This table covers 8 films that contain silicon. Its columns hold the surface energy and density of states near the Fermi level, which we obtain from PBEsol calculations in GPAW.

```
crystal	crystal structure	film	surface energy (J/m²)	DOS within 0.2 eV of the Fermi level (states/eV per atom)
MoSiGe(100)	I4mm	4.9 Å	2.5	0.94
CaSiGe(11-20)	R3m	5.8 Å	0.9	0.73
TaSi2(0001)	P6_422	13.1 Å	2.6	0.64
VW2Si6(001)	Immm	9.5 Å	3.0	0.54
HfTiSi2(010)	Pmn2_1	13.3 Å	2.8	0.51
Co2PtSi6(001)	Immm	5.7 Å	1.9	0.40
WMoSi4(100)	C2/m	15.6 Å	2.7	0.30
Si4GeC(100)	Imm2	7.2 Å	1.1	0.26
```

In this table, the surface energy and the density of states near the Fermi level show no clear relation.